The table lists the minimum direct gap and formation energy of 14 crystals that contain tellurium, calculated with PBEsol in GPAW 26.7.0. Mean atomic masses follow directly from the formulas and are not calculation results.

```
crystal           minimum direct gap (eV)  formation energy (eV/atom)  mean atomic mass (u)
Hg2TeSe (P2)                        0.512                      -0.156                 151.9
Pb3Te2Se (P3m1)                     0.842                      -0.193                 159.3
HgPb5Te5S (Cm)                      0.896                      -0.232                 158.9
SnPb5Te6 (C2/m)                     0.350                      -0.347                 160.0
ZnCd3Te4 (P3m1)                     0.690                      -0.368                 114.1
ZnIn2Te2Se2 (C2)                    0.594                      -0.430                 101.2
MgZn7Te8 (Pm)                       1.277                      -0.439                  93.9
Pb4Te2SeS (P2/m)                    0.321                      -0.440                 149.4
Pb2TeSe (Cm)                        0.359                      -0.440                 155.2
Sc2Sb2Te3S3 (Cm)                    0.996                      -0.796                  81.2
PbTe2O5 (P2_1/c)                    2.620                      -1.114                  67.8
Ba2GeTe3 (P-3m1)                    0.519                      -1.118                 121.7
WMoTeO9 (P2/m)                      1.000                      -1.653                  45.9
W2MoTeO12 (Pmmm)                    0.279                      -1.766                  49.0
```

In most cases, the higher the formation energy, the higher the mean atomic mass. Compared with Pb2TeSe, ZnCd3Te4 has a higher formation energy (-0.368 eV/atom versus -0.440 eV/atom) and yet a lower mean atomic mass (114.1 u versus 155.2 u). PbTe2O5 and Ba2GeTe3 nearly match in formation energy (-1.114 eV/atom, -1.118 eV/atom) but not in mean atomic mass (67.8 u, 121.7 u). These results do not establish that every crystal listed can be made. Some exist only as computed structures.